Tin-doped crystals: calculated density of states near the Fermi level, change in volume per atom and substitution energy

This table gives the density of states near the Fermi level, change in volume per atom and substitution energy of 18 tin-doped crystals, as obtained from PBEsol calculations carried out in the unnamed code.

```
crystal     crystal structure                                                                defect  DOS within 0.4 eV of the Fermi level (states/eV per atom)  change in volume (%)  substitution energy (eV)
ZrTi4N5                  C2/m                                            Sn-doped, cell of 30 atoms                                                      0.389                 2.376                       6.4
Zr2TaNb5N5               Pmm2                                            Sn-doped, cell of 26 atoms                                                      0.567                 1.618                       3.9
FeSi                CsCl type                                            Sn-doped, cell of 32 atoms                                                      0.531                 2.950                       3.1
MnO2                   rutile                                            Sn-doped, cell of 24 atoms                                                      0.201                 4.597                       1.0
Al5Mo                  P6_322                                            Sn-doped, cell of 36 atoms                                                      0.204                 1.382                       0.9
GaFe3              Cu3Au type  Sn-doped, −0.75% biaxial strain in the (001) plane, cell of 32 atoms                                                      0.631                 1.520                       0.9
In2SbAs                   R3m                                            Sn-doped, cell of 28 atoms                                                      0.144                -0.137                       0.7
La2BiO2                I4/mmm                                            Sn-doped, cell of 25 atoms                                                      0.210                 0.266                       0.6
Al3Cu                  P4/mmm                                            Sn-doped, cell of 32 atoms                                                      0.339                 1.958                       0.6
GaIn2Sb3                 P3m1                                            Sn-doped, cell of 24 atoms                                                      0.132                 2.510                       0.5
Ga3AlAs4                Pm-3m                                            Sn-doped, cell of 32 atoms                                                      0.464                 1.943                       0.4
Al3In                  I4/mmm                                            Sn-doped, cell of 32 atoms                                                      0.442                 2.014                       0.3
Ga2AsN                    R3m                                            Sn-doped, cell of 28 atoms                                                      0.145                 6.056                       0.3
Ga2Mo2C              P6_3/mmc                                            Sn-doped, cell of 40 atoms                                                      0.422                 1.294                       0.2
BaIn9Ir2               P6/mmm                                            Sn-doped, cell of 24 atoms                                                      0.321                 0.574                       0.2
Ca3Ga8                   Immm                                            Sn-doped, cell of 33 atoms                                                      0.320                 1.841                       0.1
GaBi              zinc blende                                            Sn-doped, cell of 32 atoms                                                      0.186                -0.848                       0.0
Sr2InPd2                 C2/c                                            Sn-doped, cell of 30 atoms                                                      0.468                -0.067                      -0.5
```

At the two ends of the range in density of states near the Fermi level are Sn-doped GaFe3, with 0.631 states/eV per atom, and Sn-doped GaIn2Sb3, with 0.132 states/eV per atom. No clear trend links the substitution energy to the density of states near the Fermi level in this table.